For 11 crystals with the rock-salt structure, the mean nearest-neighbour distance, longitudinal speed of sound and elastic constant C11 were computed at the r2SCAN+rVV10 level with VASP. The values are given in the table.

| crystal | mean nearest-neighbour distance (Å) | longitudinal speed of sound (km/s) | C11 (GPa) |
|---|---|---|---|
| TiN | 2.1159 | 10.3 | 630.0 |
| ZnO | 2.1324 | 6.5 | 266.4 |
| HfN | 2.2524 | 6.1 | 644.3 |
| ZrN | 2.2904 | 8.1 | 572.3 |
| ZrC | 2.3528 | 8.4 | 486.2 |
| YN | 2.4432 | 7.7 | 345.7 |
| LiCl | 2.5374 | 5.8 | 68.6 |
| CdSe | 2.8330 | 4.1 | 129.4 |
| RbH | 2.9765 | 3.0 | 30.9 |
| YSb | 3.0960 | 4.5 | 158.2 |
| CsH | 3.1517 | 2.4 | 28.8 |

The data showed a general tendency for the mean nearest-neighbour distance to be smaller where the elastic constant C11 was higher. The comparison of ZrN with ZnO ran counter to this: an elastic constant C11 of 572.3 GPa against 266.4 GPa came with a mean nearest-neighbour distance of 2.2904 Å against 2.1324 Å, so the mean nearest-neighbour distance of ZrN was larger. The calculations placed CsH at the top of the range in mean nearest-neighbour distance, with 3.1517 Å, and TiN at the bottom, with 2.1159 Å. In the series TiN 2.1159 Å, ZrN 2.2904 Å, HfN 2.2524 Å, where only one element changed down its group, the mean nearest-neighbour distance rose at some steps and fell at others.